The table lists the Debye temperature and longitudinal speed of sound of 6 crystals that contain rubidium, calculated with PBE+D3(BJ) in CP2K 2026.2. Mean atomic masses are derived from the formulas, not from the calculations.

| crystal | structure | elastic Debye temperature (K) | longitudinal speed of sound (km/s) | mean atomic mass (u) |
|---|---|---|---|---|
| CsRbGeF6 | F-43m | 166.6 | 2.652 | 45.0 |
| RbKSn2O3 | R-3m | 245.2 | 3.590 | 58.6 |
| RbCl | rock salt | 175.1 | 3.170 | 60.5 |
| CsRbCl2 | P4/mmm | 178.2 | 3.013 | 72.3 |
| RbBiO2 | R-3m | 287.1 | 4.116 | 81.6 |
| CsRbI2 | P4/mmm | 125.1 | 2.323 | 118.0 |

RbBiO2 has the highest longitudinal speed of sound in the table, 4.116 km/s. The lowest is that of CsRbI2, 2.323 km/s. The table shows a broad positive relation between longitudinal speed of sound and Debye temperature: a higher longitudinal speed of sound usually accompanies a higher Debye temperature. A deviation: RbCl has longitudinal speed of sound 3.170 km/s and Debye temperature 175.1 K, while CsRbCl2 has longitudinal speed of sound 3.013 km/s and Debye temperature 178.2 K. Although the longitudinal speed of sound of RbCl is higher, its Debye temperature is lower. Within the table, the 3 crystals that contain caesium show a mean longitudinal speed of sound of 2.663 km/s, compared with 3.625 km/s for those that do not.